# Computed volume per atom, net spin moment per atom and formation energy of crystals of space group I4/m

Here 12 crystals of space group I4/m are listed with volume per atom, net spin moment per atom and formation energy. These values were calculated in VASP with PBE+U. The mean atomic mass is taken from the formula, not from the calculations.

```json
[
  {"crystal": "Sr2TaVO6", "volume per atom (Å³)": 12.9, "net moment per atom (μB)": 0.000, "formation energy (eV/atom)": -3.28, "mean atomic mass (u)": 50},
  {"crystal": "Sr2VFeO6", "volume per atom (Å³)": 12.0, "net moment per atom (μB)": 0.000, "formation energy (eV/atom)": -2.67, "mean atomic mass (u)": 38},
  {"crystal": "Sr2NiMoO6", "volume per atom (Å³)": 12.6, "net moment per atom (μB)": 0.000, "formation energy (eV/atom)": -2.52, "mean atomic mass (u)": 43},
  {"crystal": "Sr2CrRuO6", "volume per atom (Å³)": 12.3, "net moment per atom (μB)": 0.000, "formation energy (eV/atom)": -2.48, "mean atomic mass (u)": 42},
  {"crystal": "BaV2CuF11", "volume per atom (Å³)": 12.2, "net moment per atom (μB)": 0.133, "formation energy (eV/atom)": -2.97, "mean atomic mass (u)": 34},
  {"crystal": "Ca2NiReO6", "volume per atom (Å³)": 11.8, "net moment per atom (μB)": 0.297, "formation energy (eV/atom)": -2.46, "mean atomic mass (u)": 42},
  {"crystal": "Sr2NiOsO6", "volume per atom (Å³)": 12.6, "net moment per atom (μB)": 0.400, "formation energy (eV/atom)": -2.24, "mean atomic mass (u)": 52},
  {"crystal": "GdTl9S6", "volume per atom (Å³)": 29.9, "net moment per atom (μB)": 0.437, "formation energy (eV/atom)": -0.76, "mean atomic mass (u)": 137},
  {"crystal": "GdTl9Te4Se2", "volume per atom (Å³)": 34.1, "net moment per atom (μB)": 0.438, "formation energy (eV/atom)": -0.68, "mean atomic mass (u)": 167},
  {"crystal": "EuPd4Si4", "volume per atom (Å³)": 18.4, "net moment per atom (μB)": 0.791, "formation energy (eV/atom)": -0.54, "mean atomic mass (u)": 77},
  {"crystal": "SrEu2WO6", "volume per atom (Å³)": 15.3, "net moment per atom (μB)": 1.400, "formation energy (eV/atom)": -2.93, "mean atomic mass (u)": 67},
  {"crystal": "SrEu4O5", "volume per atom (Å³)": 17.4, "net moment per atom (μB)": 2.800, "formation energy (eV/atom)": -3.06, "mean atomic mass (u)": 78}
]
```

The mean atomic mass and the net spin moment per atom tend to rise together in this table. The tendency fails for GdTl9S6 and SrEu2WO6. The mean atomic mass is 137 u for GdTl9S6 and 67 u for SrEu2WO6. The net spin moment per atom is 0.437 μB for GdTl9S6 and 1.400 μB for SrEu2WO6, so that of GdTl9S6 is smaller. Crystals that contain europium number 3. Their net spin moment per atom averages 1.664 μB. The rest average 0.189 μB. Compare EuPd4Si4 and SrEu4O5. Their mean atomic mass is almost equal: 77 u and 78 u. Their net spin moment per atom is not: 0.791 μB and 2.800 μB.